### Work function and density of states near the Fermi level for films that contain silicon

Below you will find 6 films that contain silicon. Their work function and density of states near the Fermi level were computed with PBE+D3(BJ) in CP2K. The crystal structures had been relaxed with PBEsol before these calculations.

| crystal | crystal structure | film | work function (eV) | DOS within 0.2 eV of the Fermi level (states/eV per atom) |
|---|---|---|---|---|
| NaAlSi(100) | P4/nmm | 16.4 Å | 3.56 | 0.09 |
| Si5GeC2(11-20) | R3m | 6.5 Å | 4.57 | 0.20 |
| Si4Ge2SnC3(11-20) | P3m1 | 5.2 Å | 4.73 | 0.29 |
| BaSi2(11-20) | P6/mmm | 12.3 Å | 3.09 | 0.31 |
| Si2GeC(100) | Pmn2_1 | 4.9 Å | 4.87 | 0.35 |
| Si2Ge4Sn3C(100) | Imm2 | 8.0 Å | 4.31 | 0.40 |

Among these crystals, Si2Ge4Sn3C(100) has the highest density of states near the Fermi level (0.40 states/eV per atom) and NaAlSi(100) the lowest (0.09 states/eV per atom). Knowing the work function of one of these crystals tells you little about its density of states near the Fermi level.